The following table gives calculated values for the defect formation energy and density of states near the Fermi level of 8 point defects in crystals that contain titanium. The calculations were carried out in Quantum ESPRESSO with PBEsol.

```
crystal    crystal structure                                              defect  defect formation energy (eV)  DOS within 0.4 eV of the Fermi level (states/eV per atom)
NaTi2O4               spinel                    N interstitial, cell of 29 atoms                          2.44                                                      0.319
Ti5CN4                  C2/m  Ti vacancy (next to 1 C and 5 N), cell of 29 atoms                          4.43                                                      0.294
Ti4AlCdC2              P-6m2                        Cd vacancy, cell of 31 atoms                          1.86                                                      0.556
Ti4MoN5                 C2/m          Ti vacancy (site 2 of 2), cell of 29 atoms                          3.10                                                      0.363
TiCoNiSi6               P3m1                        Ti vacancy, cell of 35 atoms                          3.07                                                      0.308
ZrTiN2                P4/mmm                    B interstitial, cell of 33 atoms                          4.00                                                      0.373
Ti2AlN              P6_3/mmc                  Al-on-N antisite, cell of 32 atoms                          8.90                                                      0.445
Ti3InN4                Pm-3m          N vacancy (next to 6 Ti), cell of 31 atoms                          2.08                                                      0.357
```

For the crystals listed, defect formation energy and density of states near the Fermi level appear to be unrelated. Of the crystals in the table, 5 contain nitrogen. Their mean defect formation energy is 4.50 eV, whereas the remaining crystals have a mean of 2.46 eV.

In what follows, the defects carry no charge. Their energies assume that atoms are exchanged with the pure elements.